This table holds calculated maximum atomic spin moment and distance to the site's neighbours for 19 point defects in crystals that contain oxygen. The calculations used PBE+D3(BJ) and were run in VASP.

```
crystal  crystal structure                                                                defect  max. spin moment of an atom (μB)  mean distance to neighbours (Å)
NiO2                 P-3m1  Co-doped, −0.5% biaxial strain in the (0001) plane, cell of 27 atoms                              0.68                             1.87
LiHO                P4/nmm     Pd-doped, −1% biaxial strain in the (001) plane, cell of 24 atoms                              0.67                             2.18
CaH2O2               P-3m1                                             N-doped, cell of 30 atoms                              0.56                             1.03
Sb2O5                 Cmcm                                             N-doped, cell of 42 atoms                              0.52                             2.10
HgO                   Pnma                                             N-doped, cell of 32 atoms                              0.52                             2.07
ZrO2             CdI2 type                                                               8.33% N                              0.49                             2.18
CrO3                  Ama2                                                              12.5% Ta                              0.48                             1.88
V2O5                  Pmmn                                                                  5% N                              0.47                             1.67
CdH2O2               P-3m1                                                                25% Ag                              0.45                             2.34
H2O               I4_1/amd                                                               6.25% N                              0.35                             1.04
AlInO3                 R3m                                                               4.76% N                              0.33                             1.91
ZrSnO4               P-3m1                                             P-doped, cell of 24 atoms                              0.28                             2.58
HfO2             CdI2 type                                            As-doped, cell of 27 atoms                              0.28                             2.73
ZnSn2O3             P2_1/m                                            Ga-doped, cell of 24 atoms                              0.28                             2.05
WMoO4                P-6m2                       6.25% F, −1% biaxial strain in the (0001) plane                              0.27                             2.19
ZnPb3O4               P4mm                                                              16.7% In                              0.26                             2.22
SiO2                I4/mcm                                            Sb-doped, cell of 24 atoms                              0.25                             2.04
SnP2O6                  R3                                                                25% Si                              0.13                             1.61
Hg2SiO4               Fddd                                            Ga-doped, cell of 28 atoms                              0.08                             1.87
```

In this table the distance to the site's neighbours and the maximum atomic spin moment show no clear relation. For As-doped HfO2 the distance to the site's neighbours is 2.73 Å, the largest value here. For N-doped CaH2O2 it is 1.03 Å, the smallest value. Mean distance to the site's neighbours: 1.65 Å for the 4 crystals that contain hydrogen, 2.06 Å for the rest. With 2.07 Å and 2.04 Å, the distances to the site's neighbours of N-doped HgO and Sb-doped SiO2 nearly match. Their maximum atomic spin moments, 0.52 μB and 0.25 μB, do not.